Calculations with PBEsol, carried out in VASP, provide the formation energy, volume per atom and density of the 16 crystals that contain sulfur listed in the table below.

\begin{tabular}{lrrrr}
\hline
crystal & structure & formation energy (eV/atom) & volume per atom (Å³) & density (g/cm³) \\
\hline
Co4NiPdS8 & F-43m & -0.5505 & 14.438 & 5.400 \\
Cd6TeSe4S & P3m1 & -0.5237 & 28.644 & 5.556 \\
Rb4CrS4 & P-43m & -0.9357 & 30.917 & 3.116 \\
LaInTeS & R3m & -1.2072 & 31.432 & 5.460 \\
Cu2S & P4\_32\_12 & -0.1621 & 14.154 & 6.224 \\
Sr2ZrTiS6 & P4/mmm & -1.6251 & 22.707 & 3.705 \\
Ni3SeS & P3 & -0.3808 & 13.693 & 6.964 \\
MoSnTe2S2 & Imm2 & -0.3192 & 27.341 & 5.405 \\
YInMoSnS8 & I-4m2 & -0.5883 & 24.745 & 3.774 \\
Cd4SeS3 & R-3m & -0.5132 & 20.426 & 6.349 \\
HfSnSe3S & P1 & -0.7561 & 22.154 & 7.073 \\
ZrZnCu2S4 & I-42m & -0.8025 & 19.360 & 4.417 \\
Ge4Te3S & Pm & -0.1161 & 24.758 & 5.914 \\
TiSn3Se4S4 & Cm & -0.5536 & 23.991 & 4.892 \\
Ga2TeS & P4/mmm & -0.2562 & 21.216 & 5.853 \\
Cs4H4SeS3O16 & P1 & -1.5661 & 16.528 & 3.469 \\
\hline
\end{tabular}

On the whole, the formation energy is higher where the density is higher. HfSnSe3S departs from this tendency: its density is higher than that of MoSnTe2S2 (7.073 g/cm³ against 5.405 g/cm³), yet its formation energy is lower (-0.7561 eV/atom against -0.3192 eV/atom). Of the crystals in the table, Ge4Te3S has the highest formation energy (-0.1161 eV/atom) and Sr2ZrTiS6 the lowest (-1.6251 eV/atom). LaInTeS and MoSnTe2S2 have nearly the same density (5.460 g/cm³ and 5.405 g/cm³), yet their formation energy differs clearly (-1.2072 eV/atom against -0.3192 eV/atom).

It should be borne in mind that these calculations cannot show whether every crystal considered here can be made. Some are known only as hypothetical structures.